### Results for crystals that contain tellurium: densities of states near the Fermi level

Here are 9 crystals that contain tellurium with their densities of states near the Fermi level, calculated with LDA using FLEUR. For the geometries, I used structures relaxed with PBEsol. Unlike the other columns, the mean atomic mass is simply worked out from the formula.

```
crystal            mean atomic mass (u)  DOS within 0.2 eV of the Fermi level (states/eV per atom)
TaPt2Te6 (C2/m)                  148.52                                                       0.51
Cd3Te2Se (P-3m1)                 111.90                                                       0.36
Ga2GeTe4 (I-4m2)                 103.21                                                       0.55
Pt2WTe6 (C2/m)                   148.84                                                       0.64
Mg2ZnTe3 (P-3m1)                  82.80                                                       0.27
VTe2 (CdI2 type)                 102.05                                                       0.88
GaTlTe2 (R-3m)                   132.33                                                       0.36
Cd4Te3Se (P4/mmm)                113.93                                                       0.39
Hg2TeS (R-3m)                    140.21                                                       0.54
```

VTe2 has the highest density of states near the Fermi level in the table, at 0.88 states/eV per atom, and Mg2ZnTe3 the lowest, at 0.27 states/eV per atom. Between the mean atomic mass and the density of states near the Fermi level there is no clear connection in these results. Although Ga2GeTe4 and VTe2 are nearly matched in mean atomic mass (103.21 u and 102.05 u), their density of states near the Fermi level is quite different, 0.55 states/eV per atom for Ga2GeTe4 and 0.88 states/eV per atom for VTe2.